## Calculated maximum zone-centre phonon frequency without LO shift and mean nearest-neighbour distance for crystals with the half-Heusler structure

The table lists 10 crystals with the half-Heusler structure. For each, it gives the maximum zone-centre phonon frequency without LO shift and mean nearest-neighbour distance. All values were calculated with PBEsol in VASP 6.6.1.

<table>
<tr><th>crystal</th><th>max. phonon at Γ, no LO shift (cm⁻¹)</th><th>mean nearest-neighbour distance (Å)</th></tr>
<tr><td>HfRhP</td><td>258</td><td>2.550</td></tr>
<tr><td>LaPdSn</td><td>137</td><td>2.933</td></tr>
<tr><td>TiNiGe</td><td>289</td><td>2.421</td></tr>
<tr><td>ZrPdSi</td><td>268</td><td>2.613</td></tr>
<tr><td>HfRuSi</td><td>237</td><td>2.586</td></tr>
<tr><td>ZnInGe</td><td>139</td><td>2.777</td></tr>
<tr><td>MgAgSn</td><td>198</td><td>2.789</td></tr>
<tr><td>AlNiCu</td><td>306</td><td>2.380</td></tr>
<tr><td>HoPtSb</td><td>143</td><td>2.830</td></tr>
<tr><td>MnGaPt</td><td>197</td><td>2.554</td></tr>
</table>

The maximum zone-centre phonon frequency without LO shift and the mean nearest-neighbour distance tend to move in opposite directions. A higher maximum zone-centre phonon frequency without LO shift usually comes with a smaller mean nearest-neighbour distance. An exception is ZrPdSi compared with MnGaPt. Its maximum zone-centre phonon frequency without LO shift is higher: 268 cm⁻¹ versus 197 cm⁻¹. Its mean nearest-neighbour distance is larger: 2.613 Å versus 2.554 Å. Among these crystals, LaPdSn has the largest mean nearest-neighbour distance. AlNiCu has the smallest one.